PBE calculations in SIESTA supply the distance to the site's neighbours, substitution energy and change in volume per atom for the 9 point defects in crystals that contain oxygen of this table.

```
crystal	crystal structure	defect	mean distance to neighbours (Å)	substitution energy (eV)	change in volume (%)
Ti3WO8	Cmmm	Ta-doped, cell of 24 atoms	2.0093	1.23	1.6
RbNaH2O2	Pm	Ag-doped, cell of 36 atoms	2.2334	2.22	-6.3
ZrO2	P2_1/c	S-doped, cell of 24 atoms	2.5807	4.25	4.1
Mg4SiGeO8	P3m1	Li-doped, cell of 28 atoms	2.3007	4.00	2.1
Ba2LaCu3O7	Pmmm	S-doped, cell of 26 atoms	2.1870	2.65	4.8
CdSnO3	R32	Bi-doped, cell of 30 atoms	2.2961	1.90	2.1
Y2O3	R-3c	La-doped, cell of 30 atoms	2.4493	0.54	1.5
SrTiO3	P4/mmm	La-doped, +1% biaxial strain in the (001) plane, cell of 30 atoms	2.7601	-0.76	0.1
CuOsO3	R-3c	Ag-doped, cell of 40 atoms	2.1840	1.00	1.2
```

Where the change in volume per atom is larger, the substitution energy is usually higher as well. La-doped Y2O3 runs against this: its change in volume per atom is larger than that of Ag-doped RbNaH2O2 (1.5 % against -6.3 %), yet its substitution energy is lower (0.54 eV against 2.22 eV). At 4.25 eV, the substitution energy of S-doped ZrO2 is the highest in the table. That of La-doped SrTiO3, at -0.76 eV, is the lowest. Each defect is neutral, and its energy is for atoms exchanged with the pure elements.